# Computed mean nearest-neighbour distance, elastic constant C13 and elastic constant C11 of selected crystals of three elements

For 9 crystals of three elements, the mean nearest-neighbour distance, elastic constant C13 and elastic constant C11 given here were calculated with PBE, using the unnamed plane-wave code.

| crystal | mean nearest-neighbour distance (Å) | C13 (GPa) | C11 (GPa) |
|---|---|---|---|
| GaInSb2 (R3m) | 2.741 | 20.8 | 71.8 |
| LiY6In (P-6m2) | 3.390 | 22.5 | 66.6 |
| Na4LiF5 (I4/mmm) | 2.213 | 24.7 | 85.7 |
| SrLiN (P4_2/mmc) | 2.190 | 29.4 | 109.6 |
| CaAg4Bi2 (R-3m) | 2.990 | 30.5 | 93.3 |
| NdHS (P4/nmm) | 2.549 | 49.8 | 147.7 |
| LaAg3Si2 (P6/mmm) | 2.769 | 58.4 | 129.7 |
| ZnNiSe2 (R-3m) | 2.543 | 60.3 | 134.7 |
| ZnBe3O4 (I-42m) | 1.708 | 140.2 | 287.3 |

Taken as a whole, the data suggest that a higher elastic constant C11 is usually accompanied by a higher elastic constant C13. GaInSb2 and LiY6In illustrate that the relation is not strict: GaInSb2 has the higher elastic constant C11 of the two (71.8 GPa against 66.6 GPa), yet the lower elastic constant C13 (20.8 GPa against 22.5 GPa). With 287.3 GPa, ZnBe3O4 shows the highest elastic constant C11 of the set, while LiY6In, with 66.6 GPa, shows the lowest.